### Computed minimum direct gaps for crystals of space group P3m1

For 10 crystals of space group P3m1, the table gives the minimum direct gaps. These are calculated values, obtained with PBE+D3 in CP2K 2026.2. The structures used here come from an earlier relaxation with PBE. Unlike the other columns, the mean atomic mass is taken from the formula rather than calculated.

```
crystal     minimum direct gap (eV)  mean atomic mass (u)
AlBP2                           1.2                  24.9
Al3Ga2InN6                      1.3                  34.9
GaAl3N4                         3.3                  25.8
AlGa2N3                         2.2                  34.7
AlGaInN3                        0.8                  42.3
MgZn2HgS4                       0.9                  60.5
AlGa3In2N6                      0.5                  45.8
Al2GaSb3                        0.4                  81.5
ZnSiN2                          0.6                  30.4
MgZn3Te2S2                      0.5                  67.5
```

Crystals with a higher mean atomic mass mostly have a smaller minimum direct gap, though the trend is not strict. The trend does not hold for Al3Ga2InN6 and ZnSiN2. With 34.9 u against 30.4 u, Al3Ga2InN6 has the higher mean atomic mass, and still its minimum direct gap, at 1.3 eV, is larger than that of ZnSiN2, at 0.6 eV. AlGa2N3 and AlBP2 also go against the tendency. The mean atomic mass of AlGa2N3 is higher (34.7 u against 24.9 u), but its minimum direct gap (2.2 eV) is larger than that of AlBP2 (1.2 eV). In this table, GaAl3N4 has the largest minimum direct gap, at 3.3 eV, and Al2GaSb3 the smallest, at 0.4 eV.